# Overview of minimum optical phonon frequency, formation energy, density of states near the Fermi level and maximum zone-centre phonon frequency without LO shift in crystals of space group P-4m2 that contain carbon

This table collects calculated minimum optical phonon frequency, formation energy, density of states near the Fermi level and maximum zone-centre phonon frequency without LO shift for 6 crystals of space group P-4m2 that contain carbon. The calculations used PBE and were carried out in VASP 6.6.1.

| crystal | min. optical phonon at Γ (cm⁻¹) | formation energy (eV/atom) | DOS within 0.2 eV of the Fermi level (states/eV per atom) | max. phonon at Γ, no LO shift (cm⁻¹) |
|---|---|---|---|---|
| Ge3C | 96 | 0.533 | 0.1 | 529 |
| WSiC2 | 192 | 0.431 | 0.7 | 700 |
| Si2GeC | 150 | 0.302 | 0.2 | 609 |
| NbSiC2 | 195 | 0.204 | 0.7 | 676 |
| TaSiC2 | 192 | 0.179 | 0.5 | 707 |
| TaNbC2 | 130 | −0.088 | 0.4 | 703 |

There is an inverse tendency: where the maximum zone-centre phonon frequency without LO shift is higher, the formation energy is usually lower. One exception is WSiC2 compared with Si2GeC. Its maximum zone-centre phonon frequency without LO shift of 700 cm⁻¹ exceeds the 609 cm⁻¹ of Si2GeC, while its formation energy of 0.431 eV/atom is higher than the 0.302 eV/atom of Si2GeC. Despite a similar maximum zone-centre phonon frequency without LO shift of 707 cm⁻¹ for TaSiC2 and 703 cm⁻¹ for TaNbC2, the two differ in formation energy: 0.179 eV/atom against −0.088 eV/atom.